**Results for crystals of space group Cm: formation energy and minimum direct gap**

Calculations with r2SCAN in GPAW provide the formation energy and minimum direct gap of 13 crystals of space group Cm, which are set out in the table below. Whereas the other quantities were calculated, the mean atomic mass is obtained directly from the formula of each crystal.

| crystal | formation energy (eV/atom) | minimum direct gap (eV) | mean atomic mass (u) |
|---|---|---|---|
| Pb2TeS | -0.57 | 1.0 | 143.5 |
| ZrSnPb2Se6 | -0.72 | 1.2 | 109.8 |
| Sn4Pb2Se5S | -0.49 | 0.2 | 109.7 |
| Ta2Nb4Se15 | -0.62 | 0.5 | 91.3 |
| Sc2Sn2Se5 | -1.20 | 1.2 | 80.2 |
| Hf2Sn2TeS7 | -1.03 | 0.2 | 78.9 |
| Mg2Cd6Se5S3 | -0.96 | 1.5 | 75.9 |
| Sc4AsN3 | -1.63 | 1.8 | 37.1 |
| Si11Sn | 0.15 | 0.3 | 35.6 |
| CaMgMo2N6 | -0.62 | 0.5 | 34.0 |
| Mg2Zn3O5 | -2.11 | 2.1 | 32.5 |
| YSc4Al2N7 | -1.80 | 1.6 | 30.1 |
| Sc2SiGeO7 | -3.07 | 5.2 | 27.5 |

In most cases, a crystal whose minimum direct gap is larger than that of another has the lower formation energy of the two, though some pairs depart from this pattern. The comparison between Pb2TeS and Hf2Sn2TeS7 does not fit this picture. The minimum direct gap of Pb2TeS is 1.0 eV, larger than the 0.2 eV of Hf2Sn2TeS7, but the formation energy of Pb2TeS is higher, at -0.57 eV/atom compared with -1.03 eV/atom.